Substitution energy and gap between filled and empty levels calculated for germanium-doped crystals that contain silicon

The following table contains calculated values of substitution energy and gap between filled and empty levels for 7 germanium-doped crystals that contain silicon. The calculations were carried out in GPAW with r2SCAN.

| crystal | crystal structure | defect | substitution energy (eV) | gap between filled and empty levels (eV) |
|---|---|---|---|---|
| SiB3 | Imma | Ge-doped, cell of 32 atoms | 3.357 | 0.000 |
| Si5SnC6 | P31m | Ge-doped, cell of 36 atoms | 1.180 | 2.825 |
| WSi2 | P6_222 | Ge-doped, cell of 27 atoms | 0.787 | 0.110 |
| RuSi | P2_13 | Ge-doped, cell of 32 atoms | 0.779 | 0.245 |
| WMoSi4 | P2 | Ge-doped, cell of 36 atoms | 0.733 | 0.036 |
| SrSi2 | P4_132 | Ge-doped, cell of 24 atoms | −0.094 | 0.000 |
| Si4SnC5 | P3m1 | Ge-doped, cell of 40 atoms | −1.806 | 1.443 |

From these values, no clear connection between substitution energy and gap between filled and empty levels can be drawn.